Computed values for crystals of space group P-4m2: minimum direct gap and volume per atom

The table below lists the calculated minimum direct gap and volume per atom of 6 crystals of space group P-4m2, obtained with PBEsol+U in Quantum ESPRESSO.

```
crystal,minimum direct gap (eV),volume per atom (Å³)
MgZn3Se4,1.54,23.310
Zn3CdSe4,0.98,23.774
Zn3HgSe4,0.47,23.914
Al3AuAs2Se2,0.43,23.419
Al3CuAs2Se2,1.24,22.254
Zn2SeS,1.64,20.815
```

The largest minimum direct gap in the table belongs to Zn2SeS (1.64 eV), and the smallest to Al3AuAs2Se2 (0.43 eV). In this set the volume per atom and the minimum direct gap pull in opposite directions: where the volume per atom is larger, the minimum direct gap is mostly smaller.

Still, there are departures from the trend, such as MgZn3Se4 and Al3CuAs2Se2. Here MgZn3Se4 has the larger volume per atom, at 23.310 Å³ against 22.254 Å³, while its minimum direct gap is larger, at 1.54 eV against 1.24 eV. The volume per atom of MgZn3Se4, 23.310 Å³, is close to that of Al3AuAs2Se2, 23.419 Å³. Their minimum direct gap values, however, are clearly apart (1.54 eV for MgZn3Se4 and 0.43 eV for Al3AuAs2Se2).